**Calculated minimum direct gap and effective hole mass of crystals that contain indium**

Using SIESTA 5.4.2 with revPBE, the minimum direct gap and effective hole mass were calculated for 14 crystals that contain indium, and the results are collected below. The crystal structures had been relaxed beforehand with PBEsol. Mean atomic mass is included as a quantity fixed by the formula, independent of the calculations.

| crystal | minimum direct gap (eV) | hole mass (mₑ) | mean atomic mass (u) |
|---|---|---|---|
| Sc2In2BN5 (R3m) | 1.5 | 0.677 | 40.04 |
| ScGa4InN6 (Cm) | 1.8 | 0.546 | 43.56 |
| Ga4In2AsP5 (Cm) | 0.8 | 0.225 | 61.53 |
| Zn3AlInO6 (R3m) | 0.6 | 0.781 | 39.45 |
| Ga4InBN6 (Cm) | 1.6 | 0.498 | 40.71 |
| Sc2AlIn2N5 (R3m) | 1.6 | 0.580 | 41.66 |
| Y2Sc2InN5 (Cm) | 1.5 | 0.459 | 45.26 |
| GaInP2 (R3m) | 0.9 | 0.188 | 61.62 |
| AlGa4InN6 (Cm) | 1.7 | 0.510 | 42.06 |
| AlInP2 (R3m) | 1.8 | 0.271 | 50.94 |
| Mg3AlInO6 (R3m) | 1.9 | 3.930 | 28.25 |
| Sc2GaIn2N5 (R3m) | 1.5 | 0.465 | 45.93 |
| Sc3In2N5 (I4/mmm) | 0.6 | 0.549 | 43.45 |
| YSc4In3N8 (Pm) | 1.2 | 0.571 | 45.33 |

- Among the crystals listed, Mg3AlInO6 has the largest effective hole mass (3.930 mₑ) and GaInP2 the smallest (0.188 mₑ).
- The table shows effective hole mass and mean atomic mass moving in opposite directions: where the effective hole mass is larger, the mean atomic mass is mostly lower.
- The tendency does not hold for YSc4In3N8 compared with Ga4InBN6. Although the effective hole mass of YSc4In3N8 is larger, 0.571 mₑ as opposed to 0.498 mₑ, its mean atomic mass of 45.33 u is higher than the 40.71 u of Ga4InBN6.